## Elastic constant C13 and mean nearest-neighbour distance across crystals of space group R-3m

The numbers in this table are calculated, not measured: elastic constant C13 and mean nearest-neighbour distance for 15 crystals of space group R-3m, from PET-MAD-S 1.6 runs in UPET 0.3.1.

\begin{tabular}{lrr}
\hline
crystal & C13 (GPa) & mean nearest-neighbour distance (Å) \\
\hline
MgZn3C4N8 & 80.3 & 1.462 \\
AlWN2 & 156.8 & 2.039 \\
Sc2Al2InN5 & 89.7 & 2.147 \\
YGa4N5 & 100.8 & 2.166 \\
Zr2HfTi2N5 & 152.6 & 2.204 \\
YGaN2 & 94.2 & 2.255 \\
Sc3In2N5 & 90.8 & 2.260 \\
Ag4AsF & 43.5 & 2.473 \\
Y2CF & 22.2 & 2.498 \\
Na4AsF & 7.6 & 2.516 \\
Ni3Sn2Te2 & 57.9 & 2.586 \\
NaInCl4 & 26.4 & 2.643 \\
AlPd3Pb2 & 82.6 & 2.749 \\
HfZn3Ga3 & 42.4 & 2.768 \\
RbYS2 & 24.4 & 2.912 \\
\hline
\end{tabular}

There is a general tendency for a higher elastic constant C13 to come with a smaller mean nearest-neighbour distance. Not every pair follows it. For Zr2HfTi2N5 the elastic constant C13 is 152.6 GPa and for MgZn3C4N8 it is 80.3 GPa, but the mean nearest-neighbour distance of Zr2HfTi2N5 (2.204 Å) is larger than that of MgZn3C4N8 (1.462 Å). RbYS2 comes out with the largest mean nearest-neighbour distance, 2.912 Å. The smallest mean nearest-neighbour distance belongs to MgZn3C4N8, at 1.462 Å.